For 14 crystals that contain titanium, bulk modulus and shear modulus were calculated with PBEsol in the unnamed plane-wave code. The table sums up what came out. The mean atomic mass in the table is not a calculated result. It follows directly from the formula.

| crystal | bulk modulus (GPa) | shear modulus (GPa) | mean atomic mass (u) |
|---|---|---|---|
| TiSiO4 (P2) | 13.3 | 18.9 | 23.32 |
| TiVO4 (I-4m2) | 182.5 | 46.2 | 27.13 |
| Ti6Al5Ga (C2/m) | 121.8 | 71.5 | 40.99 |
| Sr2ZrTiO6 (P4/mmm) | 174.0 | 104.0 | 41.03 |
| ZrHfTi2Si8 (Amm2) | 139.1 | 108.4 | 49.18 |
| TiWO4 (Cmmm) | 256.3 | 112.5 | 49.28 |
| TiNbAl12W2 (I4/mmm) | 138.4 | 98.6 | 52.01 |
| TiNiGe2 (Pmn2_1) | 115.8 | 42.1 | 62.95 |
| TiNbAlMo (F-43m) | 176.2 | 50.2 | 65.93 |
| SrTiNiAs2 (I-4m2) | 72.1 | 31.8 | 68.80 |
| TiAl2W3C2 (P-6m2) | 205.6 | 116.9 | 84.67 |
| TiTaGe2 (P4mm) | 148.1 | 83.8 | 93.52 |
| Ti2Co3PtIr2 (C2/m) | 272.6 | 158.1 | 106.51 |
| Ti2TaBi (P4/mmm) | 132.6 | 68.7 | 121.42 |

Sorting by bulk modulus mostly sorts by shear modulus as well: crystals with a higher bulk modulus generally show a higher shear modulus. The trend breaks for TiVO4 and TiNbAl12W2. With 182.5 GPa against 138.4 GPa, the bulk modulus of TiVO4 is higher, while its shear modulus of 46.2 GPa is lower than the 98.6 GPa of TiNbAl12W2.

The highest bulk modulus in the table belongs to Ti2Co3PtIr2, at 272.6 GPa, and the lowest to TiSiO4, at 13.3 GPa. Crystals that contain tungsten (3 of them) average 200.1 GPa in bulk modulus, compared with 140.7 GPa for the remainder.